# Calculated density and volume per atom for crystals of space group Fmmm

For 18 crystals of space group Fmmm, the density and volume per atom were calculated with PBE, using VASP, and are collected in the following table. The mean atomic mass is listed for reference. It follows from the formula and is not a result of the calculations.

| crystal | density (g/cm³) | volume per atom (Å³) | mean atomic mass (u) |
|---|---|---|---|
| Be3H2 | 1.1 | 8.8 | 5.81 |
| Ca3Si2N | 1.8 | 29.3 | 31.74 |
| Be | 1.9 | 7.9 | 9.01 |
| MgSi3N2 | 2.1 | 17.7 | 22.76 |
| SiC2 | 2.4 | 12.2 | 17.37 |
| Si2O | 2.5 | 15.8 | 24.06 |
| AlClF2 | 2.6 | 16.0 | 25.11 |
| Sc2AsSe | 4.1 | 24.4 | 60.95 |
| Be2Cd2O | 5.1 | 16.8 | 51.77 |
| HgH | 5.6 | 29.8 | 100.80 |
| TeO | 5.9 | 20.4 | 71.80 |
| SnSe2 | 6.3 | 24.2 | 92.22 |
| Na2Pt3S4 | 6.4 | 21.8 | 84.38 |
| Ge2Sn3 | 6.8 | 24.4 | 100.28 |
| Cu | 8.4 | 12.6 | 63.55 |
| Nb | 8.5 | 18.1 | 92.91 |
| PrW2I2 | 10.1 | 25.1 | 152.48 |
| W3Mo2 | 15.4 | 16.0 | 148.68 |

The largest volume per atom in the table is found for HgH (29.8 Å³), and the smallest for Be (7.9 Å³). Where the mean atomic mass is higher, the volume per atom is mostly larger too. Against this tendency, W3Mo2 has a higher mean atomic mass than Ca3Si2N (148.68 u against 31.74 u) and still a smaller volume per atom (16.0 Å³ against 29.3 Å³). Likewise, Cu does not follow the tendency when set beside MgSi3N2. At 63.55 u, its mean atomic mass is higher than the 22.76 u of MgSi3N2, while its volume per atom (12.6 Å³) is smaller than that of MgSi3N2 (17.7 Å³). Averaged over the 3 crystals that contain beryllium, the volume per atom comes to 11.2 Å³. The other crystals give a mean of 20.5 Å³.